# Calculated shear modulus, mean nearest-neighbour distance and density of crystals of space group Amm2

Listed here are shear modulus, mean nearest-neighbour distance and density for 13 crystals of space group Amm2. The values were obtained from calculations with PBE in VASP 6.6.1.

```
crystal        shear modulus (GPa)  mean nearest-neighbour distance (Å)  density (g/cm³)
Ga3InSb2As2                     29                                 2.59              5.3
ScNbGe2O6                       26                                 1.93              4.5
BaCaTi4Pb2O12                   42                                 1.99              5.9
TiCrH                           69                                 1.85              5.5
Zr3TiN2                         92                                 2.19              6.3
AlB3SbP3                        58                                 2.08              3.7
Li8SiGeO8                       53                                 1.82              2.7
ZrTiPb2O6                       26                                 2.03              7.6
Ga4SbAsP2                       40                                 2.45              4.7
ZnBe3O4                         80                                 1.67              3.8
YbZrSi2                         62                                 2.64              6.7
Ba2HfTiO6                       85                                 2.14              7.0
CoNiB2                         130                                 1.94              7.3
```

The shear modulus and the density do not appear to be related in any clear way here.